For 9 crystals of four elements, this entry gives mean nearest-neighbour distance, elastic constant C12 and elastic constant C11 as obtained from SevenNet-0 calculations in SevenNet. Not all of these crystals need exist outside of calculations, since calculations of this kind do not show whether they can be made.

| crystal | structure | mean nearest-neighbour distance (Å) | C12 (GPa) | C11 (GPa) |
|---|---|---|---|---|
| Mg8As4Br3Cl | R-3m | 2.7563 | 42.78 | 69 |
| NaLiZn3Te4 | P-43m | 2.7266 | 23.28 | 46 |
| La2Ti3AuSi4 | P-4m2 | 2.6897 | 88.61 | 133 |
| ZrVRuSi2 | I-4m2 | 2.4754 | 175.93 | 183 |
| CoIrRu2Si8 | R-3m | 2.3727 | 159.24 | 151 |
| Be3HgSeS3 | P3m1 | 2.2002 | 38.16 | 81 |
| TaNbPb2O6 | P4/mmm | 2.1937 | 92.71 | 306 |
| Sr2TiMnO6 | Fm-3m | 2.0960 | 79.41 | 232 |
| TiCr2MoC2 | P4mm | 1.9568 | 311.93 | 398 |

The elastic constant C12 and the elastic constant C11 mostly rise together in this table. Compared with TaNbPb2O6, ZrVRuSi2 has a higher elastic constant C12, 175.93 GPa against 92.71 GPa. Even so, its elastic constant C11 of 183 GPa is lower than that of TaNbPb2O6, 306 GPa. Of the crystals listed, TiCr2MoC2 has the highest elastic constant C12, 311.93 GPa, and NaLiZn3Te4 the lowest, 23.28 GPa.